14 point defects in crystals that contain oxygen listed. Their maximum atomic spin moment and maximum gap near the Fermi level were calculated with HSEsol, run in the unnamed plane-wave code. Note on geometry. Relaxed earlier with r2SCAN, a different method.

\begin{tabular}{lrrrr}
\hline
crystal & crystal structure & defect & max. spin moment of an atom (μB) & max. gap near the Fermi level (eV) \\
\hline
ScFeBi2O6 & R3 & 4.17\% Cl & 3.9 & 1.500 \\
MnAlO3 & P-1 & N-doped, cell of 30 atoms & 3.3 & 2.445 \\
CrReO4 & P-43m & 6.25\% N & 3.2 & 0.397 \\
MnNiO3 & R-3 & O interstitial, cell of 41 atoms & 2.6 & 2.845 \\
ScInSi2O7 & C2 & Si vacancy, cell of 32 atoms & 1.0 & 2.321 \\
YScSi2O7 & C2 & Si vacancy, cell of 32 atoms & 1.0 & 3.203 \\
Ba3Zr2O7 & I4/mmm & Zr vacancy, cell of 23 atoms & 0.9 & 2.268 \\
VSeO4 & P2\_1/c & O vacancy (next to 1 Se and 2 V), cell of 47 atoms & 0.7 & 1.964 \\
K3NaSe2O8 & P-3m1 & Nb-doped, cell of 42 atoms & 0.6 & 5.074 \\
NaReO4 & I4\_1/a & 12.5\% N & 0.5 & 2.098 \\
SrSnO3 & Imma & 2.78\% P & 0.5 & 1.557 \\
In2Ge2O7 & Fd-3m & Bi-doped, cell of 44 atoms & 0.2 & 0.858 \\
Sc3GaO6 & R-3 & Pb-doped, cell of 40 atoms & 0.2 & 2.449 \\
TiO2 & P4\_2/mnm & F-doped, cell of 24 atoms & 0.2 & 2.964 \\
\hline
\end{tabular}

No clear link between maximum atomic spin moment and maximum gap near the Fermi level in this table.